In the table, calculated values of the change in volume per atom and distance to the site's neighbours are given for 14 point defects in crystals that contain silicon. The calculations were performed with CP2K at the PBE+D3(BJ) level.

| crystal | crystal structure | defect | change in volume (%) | mean distance to neighbours (Å) |
|---|---|---|---|---|
| Si4GeC5 | Imm2 | 25% B | -6.666 | 1.7255 |
| Si4Ge9Sn3 | P3m1 | 25% B | -5.166 | 2.3113 |
| SiSn2Pb | Pmm2 | 25% In | -1.968 | 2.7315 |
| SiSn9 | R3m | 3.7% Al | -1.444 | 2.6261 |
| Si2Ge2Sn | R3m | 25% Ga | -0.302 | 2.4821 |
| SiSnC2 | P3m1 | Sb-doped, cell of 32 atoms | -0.183 | 2.1017 |
| Si3GeC2 | P3m1 | As-doped, cell of 24 atoms | -0.137 | 2.0877 |
| Si2Sn | P3m1 | 25% Sb | -0.041 | 2.6046 |
| Si5Ge2C3 | I-4m2 | 6.67% N | 0.313 | 1.9397 |
| SiSn | Imm2 | 16.7% Ge, −1.2% biaxial strain in the (001) plane | 0.910 | 2.6263 |
| SiGeSn | P3m1 | In-doped, cell of 24 atoms | 1.619 | 2.7084 |
| SnGeSiC | R3m | Bi-doped, cell of 28 atoms | 1.904 | 2.4800 |
| Si2GeC | P3m1 | 25% Ga | 2.105 | 2.0811 |
| SnSiO4 | Cmmm | 25% Ga | 3.709 | 2.0113 |

Among the crystals listed, the change in volume per atom is largest for SnSiO4 with 25% Ga, at 3.709 %, and smallest for Si4GeC5 with 25% B, at -6.666 %. From the values obtained, no clear connection between the change in volume per atom and the distance to the site's neighbours is found.